This table gives calculated volumes per atom for 9 crystals that contain oxygen. The calculations used MACE-MPA-0 and were run in MACE 0.3.16. Unlike the other columns, the mean atomic mass needs no calculation. The formula gives it.

| crystal | structure | volume per atom (Å³) | mean atomic mass (u) |
|---|---|---|---|
| BaSrTaSnO6 | P4mm | 14.62 | 62 |
| GaCd4AgO6 | P2/m | 13.12 | 60 |
| CsNdTi2O6 | P4/mmm | 12.68 | 47 |
| ZrTiGe2O6 | P4/mmm | 13.36 | 38 |
| LaTiSO6 | P312 | 12.21 | 35 |
| MgHfSi2O7 | C2 | 11.81 | 34 |
| Al3GaO6 | Pm | 9.69 | 25 |
| LiMnPO4 | Fdd2 | 11.17 | 22 |
| MgSiO3 | Cm | 10.92 | 20 |

The volume per atom is largest for BaSrTaSnO6 (14.62 Å³) and smallest for Al3GaO6 (9.69 Å³). The volume per atom mostly goes up with the mean atomic mass. GaCd4AgO6 and ZrTiGe2O6 are an exception. GaCd4AgO6 has a higher mean atomic mass than ZrTiGe2O6 (60 u and 38 u), but a smaller volume per atom (13.12 Å³ and 13.36 Å³).